**Table of mean nearest-neighbour distance, Fermi velocity, density and formation energy for crystals that contain copper**

For 12 crystals that contain copper, the mean nearest-neighbour distance, Fermi velocity, density and formation energy were calculated with PBEsol, using VASP 6.6.1, and are listed below.

| crystal | structure | mean nearest-neighbour distance (Å) | mean Fermi velocity (×10⁵ m/s) | density (g/cm³) | formation energy (eV/atom) |
|---|---|---|---|---|---|
| Ti2CoCu | Pm | 2.526 | 2.30 | 6.9 | -0.23 |
| Fe2CuPd | P3m1 | 2.560 | 2.95 | 9.4 | 0.12 |
| AlCoCu2 | P4/mmm | 2.466 | 3.57 | 7.7 | -0.21 |
| Ta3Cu | Cu3Au type | 2.844 | 3.80 | 15.5 | 0.16 |
| CuRu2 | P4/mmm | 2.453 | 3.91 | 9.9 | 1.14 |
| Cu3Ru | C2/m | 2.484 | 4.08 | 10.1 | 0.20 |
| CdCuSe2 | R3m | 2.435 | 4.16 | 5.9 | -0.26 |
| NiCu2Ag | R-3m | 2.506 | 5.47 | 9.7 | 0.12 |
| NiCuTe2 | R-3m | 2.628 | 6.49 | 8.4 | -0.07 |
| InCuAgRh | Pmmm | 2.710 | 6.90 | 10.6 | -0.12 |
| GaCuTe2 | R-3m | 2.763 | 7.45 | 7.4 | -0.10 |
| InCu2Ag | P3m1 | 2.590 | 9.31 | 9.2 | 0.19 |

Of all entries, Ta3Cu has the highest density (15.5 g/cm³) and CdCuSe2 the lowest density (5.9 g/cm³). Ordering the crystals by formation energy shows that the density is generally higher where the formation energy is higher. Compared with InCuAgRh, InCu2Ag has a higher formation energy (0.19 eV/atom against -0.12 eV/atom) but a density that is lower (9.2 g/cm³ against 10.6 g/cm³). This pair runs against the tendency. The comparison of CuRu2 with Ta3Cu gives a further exception. Although the formation energy of CuRu2 is higher (1.14 eV/atom against 0.16 eV/atom), its density is lower than that of Ta3Cu (9.9 g/cm³ against 15.5 g/cm³).